## Computed electron affinity, minimum direct gap and ionisation energy for films with (11-20) faces that contain antimony

The table lists the electron affinity, minimum direct gap and ionisation energy of 8 films with (11-20) faces that contain antimony, all calculated with HSE06 in VASP. A prior relaxation with r2SCAN supplies the crystal structures for these calculations.

```json
[
  {"crystal": "GaHgSbTe(11-20)", "crystal structure": "R3m", "film": "11.1 Å", "electron affinity (eV)": 3.9, "minimum direct gap (eV)": 1.2, "ionisation energy (eV)": 5.1},
  {"crystal": "In2SbAs(11-20)", "crystal structure": "P3m1", "film": "8.9 Å", "electron affinity (eV)": 3.8, "minimum direct gap (eV)": 1.5, "ionisation energy (eV)": 5.3},
  {"crystal": "Al3Ga2Sb5(11-20)", "crystal structure": "R3m", "film": "6.5 Å", "electron affinity (eV)": 4.6, "minimum direct gap (eV)": 0.8, "ionisation energy (eV)": 5.2},
  {"crystal": "Al3BiSbAs(11-20)", "crystal structure": "P3m1", "film": "4.3 Å", "electron affinity (eV)": 3.4, "minimum direct gap (eV)": 2.3, "ionisation energy (eV)": 5.5},
  {"crystal": "B5SbAs4(11-20)", "crystal structure": "R3m", "film": "3.4 Å", "electron affinity (eV)": 3.9, "minimum direct gap (eV)": 2.2, "ionisation energy (eV)": 5.8},
  {"crystal": "Ga4BSb2As3(11-20)", "crystal structure": "R3m", "film": "8.0 Å", "electron affinity (eV)": 4.0, "minimum direct gap (eV)": 1.3, "ionisation energy (eV)": 5.1},
  {"crystal": "GaInSb2(11-20)", "crystal structure": "R3m", "film": "4.5 Å", "electron affinity (eV)": 3.6, "minimum direct gap (eV)": 1.9, "ionisation energy (eV)": 5.2},
  {"crystal": "GaIn2Sb2As(11-20)", "crystal structure": "P3m1", "film": "8.8 Å", "electron affinity (eV)": 3.7, "minimum direct gap (eV)": 1.4, "ionisation energy (eV)": 5.1}
]
```

The minimum direct gap and the electron affinity mostly move in opposite directions in this table. One exception involves B5SbAs4(11-20) and GaIn2Sb2As(11-20). Although B5SbAs4(11-20) has the larger minimum direct gap, with 2.2 eV against 1.4 eV, its electron affinity of 3.9 eV is larger than that of GaIn2Sb2As(11-20), 3.7 eV. Al3Ga2Sb5(11-20) has the largest electron affinity in the table, 4.6 eV, and Al3BiSbAs(11-20) the smallest, 3.4 eV.